Results for germanium vacancies: maximum shift of a host atom and outward shift of the neighbours

For 10 germanium vacancies, the maximum shift of a host atom and outward shift of the neighbours were calculated with PET-OMAD-S, using UPET, and are collected in the table below.

```
crystal   crystal structure                                                      defect  max. shift of a host atom (Å)  mean outward shift of neighbours (Å)
Ge2SeS                    –  Ge vacancy (next to 2 S and 1 Se), sheet, cell of 31 atoms                          0.220                                 0.194
Ge5As3                Pm-3m                 Ge vacancy (next to 6 Ge), cell of 31 atoms                          0.150                                 0.150
Ti9WGe6                Amm2                  Ge vacancy (site 4 of 4), cell of 31 atoms                          0.130                                −0.034
HfGe2                  Cmcm                  Ge vacancy (8-fold site), cell of 29 atoms                          0.200                                −0.066
ZnGeP2                P-4m2                                Ge vacancy, cell of 31 atoms                          0.262                                −0.243
Ge9Sn                   R3m                  Ge vacancy (site 6 of 9), cell of 29 atoms                          0.770                                −0.407
Si3Ge4Sn               Pmm2                 Ge vacancy (next to 4 Si), cell of 31 atoms                          0.445                                −0.413
SiGe4                  C2/m                  Ge vacancy (site 4 of 4), cell of 29 atoms                          0.656                                −0.423
Si3Ge                Pmn2_1                                Ge vacancy, cell of 31 atoms                          0.562                                −0.428
Si3Ge7                 Imm2                  Ge vacancy (site 3 of 4), cell of 29 atoms                          0.809                                −0.460
```

The outward shift of the neighbours ranges from −0.460 Å for the Ge vacancy in Si3Ge7 to 0.194 Å for the Ge vacancy in Ge2SeS. There is a general trend in the table. When the maximum shift of a host atom is larger, the outward shift of the neighbours is in most cases smaller. Not every pair follows the tendency. The Ge vacancy in Ge2SeS has the larger maximum shift of a host atom (0.220 Å, compared with 0.130 Å for the Ge vacancy in Ti9WGe6), yet its outward shift of the neighbours is larger (0.194 Å, compared with −0.034 Å).